Listed below are 12 crystals that contain tungsten together with their density and volume per atom. These values were obtained from calculations with PET-MAD-S 1.6 performed in UPET.

```
crystal    structure  density (g/cm³)  volume per atom (Å³)
Li6WSiTe8      P-42m              3.7                  36.0
Li6WSiS8       P-42m              2.0                  26.6
Mg3WS6         Fm-3m              3.5                  21.4
Ta3AgPtW3       Pmmm             17.5                  16.6
NbAl10W         P312              4.9                  15.5
Ti2NbWSi4       Pmm2              6.7                  15.1
TiWSi4          Amm2              6.9                  13.8
Y2WO6           Cmce              6.6                  12.9
ZrNb3WC5         R3m              8.9                  11.4
Ta3WC4          Cmmm             14.8                  10.9
Ti2Ta4WC7         Cm             12.0                  10.7
VWN2           P-6m2             11.6                   9.4
```

Of the crystals in the table, Ta3AgPtW3 had the highest density, at 17.5 g/cm³, and Li6WSiS8 the lowest, at 2.0 g/cm³. On the whole, the volume per atom decreased as the density increased, so that crystals with a higher density mostly had a smaller volume per atom. A comparison of Ta3AgPtW3 and Y2WO6 gave a contrary result: Ta3AgPtW3 had a higher density (17.5 g/cm³, against 6.6 g/cm³ for Y2WO6), but its volume per atom was larger (16.6 Å³, against 12.9 Å³). Because the mean atomic mass of Ta3AgPtW3 (174.66 u) exceeded that of Y2WO6 (50.85 u), Ta3AgPtW3 had the higher density in spite of its larger volume per atom. For the rest of the table the mean density was 6.1 g/cm³, whereas for the 3 crystals that contain tantalum it was 14.8 g/cm³.